## Computed volume per atom and density for crystals that contain cobalt

All values of volume per atom and density in the table refer to 9 crystals that contain cobalt and were computed with the unnamed plane-wave code at the HSE06 level.

```
crystal            volume per atom (Å³)  density (g/cm³)
HfCo2Ge2 (I4/mmm)                14.081             10.4
CoGe (C2/m)                      12.794              8.5
Al3CoNi2 (P-3m1)                 11.555              6.2
Fe2CoGe (F-43m)                  12.109              8.3
CoPt2W2Si4 (P3m1)                15.607             11.0
LiCo2Si (Heusler)                 9.743              6.5
Co2SiGe (P2_1)                   11.088              8.2
CoSnPb (Ima2)                    18.983             11.2
MnCoAuGe (F-43m)                 15.473             10.3
```

Across the table, the volume per atom generally follows the density: where the density is higher, the volume per atom is usually larger too. For HfCo2Ge2 and MnCoAuGe the tendency does not hold. With 10.4 g/cm³, the density of HfCo2Ge2 is higher than the 10.3 g/cm³ of MnCoAuGe, yet its volume per atom, 14.081 Å³, is smaller than 15.473 Å³. Dividing the mean atomic mass by the volume per atom gives the density. When these are expressed in u and Å³, respectively, multiplication by 1.6605 gives the value in g/cm³. The density ranges from 6.2 g/cm³ for Al3CoNi2 to 11.2 g/cm³ for CoSnPb.